Values of maximum atomic spin moment, maximum shift of a host atom and outward shift of the neighbours for a set of point defects in crystals that contain zirconium

For 13 point defects in crystals that contain zirconium, I calculated the maximum atomic spin moment, maximum shift of a host atom and outward shift of the neighbours with PBE in VASP, and the results are in the table below.

| crystal | crystal structure | defect | max. spin moment of an atom (μB) | max. shift of a host atom (Å) | mean outward shift of neighbours (Å) |
|---|---|---|---|---|---|
| Na3ZrF8 | Cmcm | Zr-on-Na antisite (site 2 of 2), cell of 24 atoms | 0.6 | 0.982 | -0.280 |
| ZrHf2MoO8 | Amm2 | O vacancy (site 4 of 6), cell of 23 atoms | 2.5 | 0.873 | -0.126 |
| ZrTi2Pb3O9 | Pmm2 | Zr-on-Pb antisite (site 1 of 2), cell of 30 atoms | 0.3 | 0.745 | -0.160 |
| ZrO2 | rutile | Zr vacancy, cell of 23 atoms | 0.6 | 0.553 | 0.235 |
| Zr2HfTiO8 | Pm | Zr vacancy (site 1 of 2), cell of 23 atoms | 0.8 | 0.364 | 0.147 |
| ZrSiO4 | I4_1/a | Zr vacancy, cell of 23 atoms | 0.5 | 0.251 | 0.143 |
| ZrGeSn2O8 | I-4 | Sn vacancy (4-fold site), cell of 23 atoms | 0.6 | 0.204 | 0.103 |
| ZrHf3O8 | P-4m2 | Hf vacancy (site 1 of 2), cell of 47 atoms | 0.5 | 0.187 | 0.119 |
| Sr2ZrSnO6 | I4/m | Zr vacancy, cell of 39 atoms | 0.4 | 0.173 | 0.122 |
| Zr2SiGeO8 | Cmm2 | Zr vacancy (site 2 of 2), cell of 23 atoms | 0.5 | 0.160 | 0.117 |
| ZrNbFe4 | F-43m | Zr-on-Fe antisite, cell of 24 atoms | 1.6 | 0.112 | 0.088 |
| Zr2Co2SbP | R3m | Zr-on-Sb antisite, cell of 24 atoms | 0.1 | 0.067 | -0.060 |
| ZrTiCrN3 | P3m1 | Ti-on-Cr antisite, cell of 24 atoms | 2.2 | 0.052 | 0.021 |

For these crystals, the maximum shift of a host atom does not follow the maximum atomic spin moment in any obvious way.